Work function, surface energy, density of states near the Fermi level and mean nearest-neighbour distance of films that contain lanthanum

For 7 films that contain lanthanum, work function, surface energy, density of states near the Fermi level and mean nearest-neighbour distance were calculated with PBE, using SIESTA 5.4.2. The results are tabulated below.

| crystal | crystal structure | film | work function (eV) | surface energy (J/m²) | DOS within 0.2 eV of the Fermi level (states/eV per atom) | mean nearest-neighbour distance (Å) |
|---|---|---|---|---|---|---|
| LaCo2B2(100) | I4/mmm | 7.1 Å | 3.65 | 2.29 | 0.8 | 2.13 |
| LaIrSi3(100) | I4mm | 8.6 Å | 3.85 | 1.31 | 0.5 | 2.54 |
| LaPd2Ge2(100) | I4/mmm | 4.4 Å | 3.83 | 1.14 | 0.8 | 2.61 |
| LaTiSi2(110) | Pmn2_1 | 10.1 Å | 2.94 | 1.03 | 0.8 | 2.60 |
| La2BiO2(101) | I4/mmm | 3.9 Å | 2.78 | 0.78 | 0.5 | 2.50 |
| SrLa(11-20) | WC type | 5.8 Å | 1.48 | 0.73 | 1.7 | 3.71 |
| LaC2(110) | I4/mmm | 5.5 Å | 2.10 | 0.63 | 0.3 | 1.77 |

Work function ranges from 1.48 eV for SrLa(11-20) to 3.85 eV for LaIrSi3(100). As a rule, the surface energy is higher in crystals whose work function is larger. LaIrSi3(100) and LaCo2B2(100) break the pattern. Work function: 3.85 eV for LaIrSi3(100), 3.65 eV for LaCo2B2(100). Surface energy: 1.31 J/m² for LaIrSi3(100), 2.29 J/m² for LaCo2B2(100), so the surface energy of LaIrSi3(100) is lower.